## Minimum direct gaps: results for crystals that contain oxygen

We ran PBEsol calculations in CP2K for 12 crystals that contain oxygen. The table shows the resulting minimum direct gaps. Unlike the other columns, the mean atomic mass follows directly from the formula.

\begin{tabular}{lrrr}
\hline
crystal & structure & mean atomic mass (u) & minimum direct gap (eV) \\
\hline
ScAlO3 & R32 & 23.99 & 4.513 \\
TiO2 & I4\_1/amd & 26.62 & 2.393 \\
Mg4TeO7 & F-43m & 28.07 & 0.665 \\
Mg2ZnCdO4 & P4mm & 36.30 & 2.071 \\
La2TaSbO8 & Cm & 59.04 & 3.396 \\
Ba2CaWO6 & Fm-3m & 59.46 & 2.878 \\
Ce2HfO6 & P-3m1 & 61.64 & 1.908 \\
HfTeO4 & Cmmm & 61.68 & 1.852 \\
Lu2AlGaS5O & Cm & 62.29 & 0.892 \\
SrTaNO2 & I4/mcm & 62.91 & 0.913 \\
LaTaO4 & Cmc2\_1 & 63.98 & 3.534 \\
Ba2SrWO6 & R-3 & 64.21 & 3.053 \\
\hline
\end{tabular}

The minimum direct gap and the mean atomic mass show no clear relation in this table.